# Crystals that contain copper and their minimum optical phonon frequency, density and mean nearest-neighbour distance

This table collects calculated minimum optical phonon frequency, density and mean nearest-neighbour distance for 10 crystals that contain copper, obtained with MACE-MPA-0 as implemented in MACE. Unlike the other columns, the mean atomic mass follows from the formula alone and was not calculated.

\begin{tabular}{lrrrrr}
\hline
crystal & structure & min. optical phonon at Γ (cm⁻¹) & mean atomic mass (u) & density (g/cm³) & mean nearest-neighbour distance (Å) \\
\hline
InCoNiCu & F-43m & 106.4 & 74.0 & 9.098 & 2.60 \\
Co3Cu & Cmmm & 89.8 & 60.1 & 8.930 & 2.49 \\
CoCu & WC type & 109.6 & 61.2 & 8.890 & 2.50 \\
CoNi2Cu4 & Imm2 & 70.7 & 61.5 & 8.879 & 2.49 \\
AlCoNiCu & F-43m & 164.3 & 52.0 & 7.439 & 2.47 \\
InCuO & Aem2 & -41.2 & 64.8 & 6.199 & 2.01 \\
NaCu7O4 & C2/m & 37.2 & 44.3 & 5.269 & 1.88 \\
GaTlCu2S4 & I-42m & 62.2 & 66.2 & 5.245 & 2.36 \\
Mg2Cu3O5 & I-4m2 & 76.6 & 31.9 & 4.453 & 1.98 \\
GaCuS2 & I-42d & 79.8 & 49.3 & 4.267 & 2.32 \\
\hline
\end{tabular}

On the whole, the mean nearest-neighbour distance follows the minimum optical phonon frequency, with a higher minimum optical phonon frequency usually accompanied by a larger mean nearest-neighbour distance. One case against the tendency: AlCoNiCu, with a higher minimum optical phonon frequency than InCoNiCu (164.3 cm⁻¹ against 106.4 cm⁻¹), has a mean nearest-neighbour distance of 2.47 Å, which is smaller than the 2.60 Å of InCoNiCu.

An exception of the same kind is Mg2Cu3O5 compared with GaTlCu2S4. Here Mg2Cu3O5 has the higher minimum optical phonon frequency (76.6 cm⁻¹ against 62.2 cm⁻¹ for GaTlCu2S4), and its mean nearest-neighbour distance is nevertheless smaller (1.98 Å against 2.36 Å). At 164.3 cm⁻¹, the minimum optical phonon frequency of AlCoNiCu is the highest in the table, while InCuO has the lowest, −41.2 cm⁻¹. Averaged over the 3 crystals that contain oxygen, the minimum optical phonon frequency is 24.2 cm⁻¹, compared with 97.5 cm⁻¹ for the rest.

Frequencies printed as negative are imaginary. They indicate that the structure is not stable in the form listed here.